Crystals that contain titanium: elastic constant C44, elastic constant C11 and minimum optical phonon frequency

This table lists elastic constant C44, elastic constant C11 and minimum optical phonon frequency for 16 crystals that contain titanium, all calculated with EAM in LAMMPS.

```
crystal              C44 (GPa)  C11 (GPa)  min. optical phonon at Γ (cm⁻¹)
TiW4 (R-3m)                117      422.0                              137
TiTaW2 (P4mm)              122      321.9                              117
Ti2TaCo8Mo (P3m1)           47      266.2                               54
TiMo2 (cubic Laves)         71      251.5                               88
TiCu4Pt (F-43m)             76      238.7                               52
Ti2Ta (P3m1)                37      220.6                               51
TiAgPt2 (P4/mmm)            65      214.2                               94
TiAg3 (P4/mmm)              45      166.2                               77
Ti2Cu3Ag (P3m1)             34      144.4                               48
TiCu (P3m1)                 36      137.9                               56
TiAlAg (P3m1)               16      134.6                               68
TiAg3 (Cu3Au type)          50      129.2                              115
TiCoNiCu (P4mm)             85      125.7                              183
TiAg2Au (P4/mmm)            55      119.8                              108
TiCu2Ag (Heusler)           69      112.3                              160
Ti2TaCu3 (P3m1)             27       94.7                               35
```

TiCoNiCu has the highest minimum optical phonon frequency here, 183 cm⁻¹. At the other end is Ti2TaCu3, with 35 cm⁻¹. Roughly speaking, crystals with a higher elastic constant C44 tend to have a higher minimum optical phonon frequency too. TiCu4Pt and TiAg3 (Cu3Au type) don't follow the trend. The elastic constant C44 of TiCu4Pt is 76 GPa, that of TiAg3 (Cu3Au type) 50 GPa, yet TiCu4Pt has the lower minimum optical phonon frequency: 52 cm⁻¹ against 115 cm⁻¹.